## Table of density and lattice parameter a: crystals of space group I4/mcm that contain oxygen

For 8 crystals of space group I4/mcm that contain oxygen, density and lattice parameter a were calculated with SevenNet-l3i5+D3(BJ), using SevenNet 0.13.0. The table gives the results. No calculation went into the mean atomic mass. It is taken from the formula.

```
crystal  density (g/cm³)  a (Å)  mean atomic mass (u)
BaPbO3               8.1  6.058                 78.51
SrHfO3               7.6  5.741                 62.82
SrTiO3               5.1  5.525                 36.70
CaTiO3               4.0  5.371                 27.19
CaSnO3               5.4  5.585                 41.36
SrZrO3               5.3  5.795                 45.37
SrSnO3               6.3  5.704                 50.87
LaAlO3               6.5  5.348                 42.78
```

The lattice parameter a ranges from 5.348 Å for LaAlO3 to 6.058 Å for BaPbO3. Sorting by lattice parameter a brings out a trend. A larger lattice parameter a generally means a higher mean atomic mass.

The tendency does not always hold. For SrTiO3, the lattice parameter a is larger than for LaAlO3 (5.525 Å against 5.348 Å), and still its mean atomic mass is lower (36.70 u against 42.78 u). Only one element changes in the series SrTiO3 5.525 Å, SrZrO3 5.795 Å, SrHfO3 5.741 Å. The lattice parameter a does not move in one direction down the group.